# Crystals that contain selenium: band gap, elastic constant C44, elastic constant C11 and minimum optical phonon frequency

This page collects calculated band gap, elastic constant C44, elastic constant C11 and minimum optical phonon frequency for 12 crystals that contain selenium. The calculations were carried out in the unnamed plane-wave code at the PBEsol level.

| crystal | structure | band gap (eV) | C44 (GPa) | C11 (GPa) | min. optical phonon at Γ (cm⁻¹) |
|---|---|---|---|---|---|
| Mg3Te2Se | P3m1 | 1.762 | 11 | 59.15 | 23 |
| Th2SeN2 | I4/mmm | 1.735 | 4 | 207.96 | 61 |
| AlCu2BSe4 | I-4 | 1.379 | 50 | 117.93 | 66 |
| ZnBe3SeS3 | R3m | 1.374 | 44 | 155.42 | 67 |
| Cd6SeS5 | P-62m | 0.496 | 7 | 106.42 | 55 |
| BeCdHgSe3 | P3m1 | 0.208 | 16 | 73.46 | 21 |
| Sc2PSe | R-3m | 0.000 | 79 | 177.96 | 177 |
| ZnHgSe2 | P6_3mc | 0.000 | 18 | 78.91 | 22 |
| Cd2Hg2Te3Se | P3m1 | 0.000 | 11 | 61.30 | 20 |
| Hg3TeSeS | P3m1 | 0.000 | 12 | 68.34 | 15 |
| In2CuBiSe2 | I-4m2 | 0.000 | 17 | 77.62 | 18 |
| AlAgHg2Se4 | I-42m | 0.000 | 23 | 70.44 | 22 |

A tendency can be seen for the elastic constant C11 to be higher in crystals whose minimum optical phonon frequency is higher. This does not hold for every pair. Mg3Te2Se has a higher minimum optical phonon frequency than In2CuBiSe2 (23 cm⁻¹ against 18 cm⁻¹), but a lower elastic constant C11 (59.15 GPa against 77.62 GPa).

Among the listed crystals, the elastic constant C11 is highest for Th2SeN2, at 207.96 GPa, and lowest for Mg3Te2Se, at 59.15 GPa. A mean elastic constant C11 of 70.49 GPa is found for the 5 crystals that contain mercury, compared with 128.92 GPa for the rest.